What follows is a table of 14 crystals of space group Pm-3 with their volume per atom and density. None of the values is measured. All were calculated at the PBE level using VASP.

| crystal | volume per atom (Å³) | density (g/cm³) |
|---|---|---|
| Zr6ZnNi | 20.2 | 6.89 |
| Ta6SnPb | 19.1 | 15.32 |
| Nb6SnPb | 19.1 | 9.62 |
| Nb6GaSn | 18.1 | 8.57 |
| Nb6GaSb | 18.0 | 8.64 |
| Ta6AlPt | 17.5 | 15.48 |
| Ta6GaGe | 17.4 | 14.62 |
| AuIrMo6 | 15.8 | 12.65 |
| TiAlMo6 | 15.7 | 8.62 |
| ZnNiW6 | 15.2 | 16.72 |
| Cr6GaPb | 13.5 | 9.09 |
| SrCaPt6O8 | 12.8 | 11.58 |
| V6CoNi | 12.6 | 6.95 |
| Mn6AlSi | 11.2 | 7.12 |

The largest volume per atom in the table belongs to Zr6ZnNi, at 20.2 Å³, and the smallest to Mn6AlSi, at 11.2 Å³. If we set the volume per atom against the density, no clear pattern emerges for these crystals. The relation is simple: density equals mean atomic mass over volume per atom. For mass in u and volume in Å³, the quotient times 1.6605 is the density in g/cm³. A close match in volume per atom does not guarantee one in density. AuIrMo6 and TiAlMo6, at 15.8 Å³ and 15.7 Å³, have densities of 12.65 g/cm³ and 8.62 g/cm³. The 3 crystals that contain tin have a mean volume per atom of 18.8 Å³, the others one of 15.4 Å³.